Formation energy and mean nearest-neighbour distance of crystals that contain hafnium

Calculated quantities: formation energy and mean nearest-neighbour distance. Set: 10 crystals that contain hafnium. Method: rev-vdW-DF2. Program: VASP 6.6.1.

| crystal | structure | formation energy (eV/atom) | mean nearest-neighbour distance (Å) |
|---|---|---|---|
| HfZnGe2O5 | P3m1 | −1.8905 | 2.02 |
| Zr2HfS6 | P-3m1 | −1.7169 | 2.54 |
| HfCdGe2O5 | P3m1 | −1.7040 | 2.10 |
| Hf4SeS7 | P3m1 | −1.6764 | 2.55 |
| Hf2TiSe3S3 | Cm | −1.4570 | 2.53 |
| Hf2TiSe3S3 | P3m1 | −1.4477 | 2.55 |
| ZrHfNbSe6 | P3m1 | −1.1586 | 2.66 |
| HfPtSe4 | P2_1/m | −0.8302 | 2.58 |
| HfPt2Se6 | P-3m1 | −0.6947 | 2.58 |
| Hf2NbTe6 | P-31c | −0.6619 | 2.84 |

On the whole, mean nearest-neighbour distance follows formation energy. Entries with a higher formation energy mostly show a larger mean nearest-neighbour distance. Compare HfPt2Se6 (formation energy −0.6947 eV/atom, mean nearest-neighbour distance 2.58 Å) with ZrHfNbSe6 (formation energy −1.1586 eV/atom, mean nearest-neighbour distance 2.66 Å). Here the crystal with the higher formation energy has the smaller mean nearest-neighbour distance. The largest mean nearest-neighbour distance in the table belongs to Hf2NbTe6 (2.84 Å), the smallest to HfZnGe2O5 (2.02 Å).